## Calculated density, volume per atom and minimum direct gap of crystals of space group Pmm2

Here the calculated density, volume per atom and minimum direct gap are shown for 14 crystals of space group Pmm2. The values come from PBEsol calculations carried out in SIESTA 5.4.2. The mean atomic mass in the table is not a result of the calculations. It follows directly from the chemical formula.

| crystal | mean atomic mass (u) | density (g/cm³) | volume per atom (Å³) | minimum direct gap (eV) |
|---|---|---|---|---|
| AlGaInSb3 | 96.13 | 5.12 | 31.2 | 0.2 |
| Si7Sn | 39.41 | 2.99 | 21.9 | 0.3 |
| MgCdHg2Te4 | 131.04 | 6.31 | 34.5 | 0.4 |
| MgCdHg2S4 | 83.27 | 5.59 | 24.7 | 0.8 |
| Al2In4AsP5 | 61.92 | 4.21 | 24.4 | 1.1 |
| MgZn3O4 | 35.56 | 4.97 | 11.9 | 1.3 |
| AlGaAsP | 50.65 | 3.86 | 21.8 | 1.4 |
| Sr2NbBiO6 | 57.31 | 5.74 | 16.6 | 2.0 |
| Sr2TaBiO6 | 66.12 | 6.57 | 16.7 | 2.1 |
| Ba2LaNbO6 | 60.25 | 5.69 | 17.6 | 2.6 |
| Ba2LaTaO6 | 69.05 | 6.47 | 17.7 | 3.3 |
| BaSrZr2O6 | 50.34 | 5.82 | 14.4 | 3.4 |
| BaHf2PbO6 | 79.75 | 9.29 | 14.3 | 3.6 |
| Zr3HfO8 | 48.35 | 7.24 | 11.1 | 4.1 |

The volume per atom ranges from 11.1 Å³ for Zr3HfO8 to 34.5 Å³ for MgCdHg2Te4. In this table, a larger volume per atom mostly goes along with a smaller minimum direct gap. MgZn3O4 and Ba2LaTaO6 are one counterexample. The volume per atom of Ba2LaTaO6 (17.7 Å³) is larger than that of MgZn3O4 (11.9 Å³), but the minimum direct gap of Ba2LaTaO6 (3.3 eV) is larger than that of MgZn3O4 (1.3 eV). Among the crystals, 8 contain oxygen. Their mean volume per atom is 15.0 Å³, compared with 26.4 Å³ for the remaining ones.